## Crystals of space group C2/m that contain oxygen: formation energy and band gap

The following table gives formation energy and band gap for 10 crystals of space group C2/m that contain oxygen. Each value is a calculated one. The method is PBE, and the program is GPAW.

```
crystal    formation energy (eV/atom)  band gap (eV)
ZnAg2SnO4                       -1.01          0.202
HfSnO4                          -2.52          2.597
Ca2TiTeO6                       -2.39          1.060
KNbO3                           -2.48          3.424
CdSiO3                          -1.95          2.140
CdCo2O3                         -0.67          0.000
In3Cu5O4                        -0.43          0.000
Na2IrO3                         -1.19          0.000
Al4SiO8                         -2.84          4.516
Ba2TiRuO6                       -2.22          0.000
```

Crystals with a higher formation energy mostly have a smaller band gap. ZnAg2SnO4 and Ba2TiRuO6 go against this trend. ZnAg2SnO4 has the higher formation energy of the two, -1.01 eV/atom against -2.22 eV/atom. Yet its band gap is larger: 0.202 eV against 0.000 eV.

Whether every crystal here can be made is not shown by these calculations. Some have only been described on paper.